For 13 crystals that contain silicon, the density and minimum direct gap were calculated with PBE in VASP. The values are given below.

```
crystal     structure  density (g/cm³)  minimum direct gap (eV)
K2Sr2Si2O7        P-3              3.0                     3.22
Li8SiGeO8        Amm2              2.7                     4.47
K2Si2Sn2O7      P-3m1              3.7                     3.17
Hf2Si3C5          R3m              6.6                     0.78
SiSn             C2/c              4.4                     0.43
ZrHfSi8C10         Cm              4.4                     0.77
ZrHf2SiSe8         Cm              5.6                     0.69
Mg2SiSnN4         I-4              4.2                     2.32
SiC2             P3m1              3.2                     2.89
TaSi2BiO8       I-4m2              6.7                     1.73
Na2MgSi2O6        R-3              2.7                     3.63
BaSc2Si2O8      P-3c1              3.1                     4.61
Mg2SiSnN4          C2              4.2                     2.17
```

Hf2Si3C5 and ZrHfSi8C10 have nearly the same minimum direct gap (0.78 eV and 0.77 eV) but clearly different densities (6.6 g/cm³ and 4.4 g/cm³). As a rule, the density falls as the minimum direct gap rises in this table.

Against the tendency, the density of TaSi2BiO8 is higher than that of SiSn (6.7 g/cm³ against 4.4 g/cm³), although TaSi2BiO8 has the larger minimum direct gap (1.73 eV against 0.43 eV). Averaged over the 3 crystals that contain hafnium, the density is 5.5 g/cm³. Over the remaining crystals it is 3.8 g/cm³.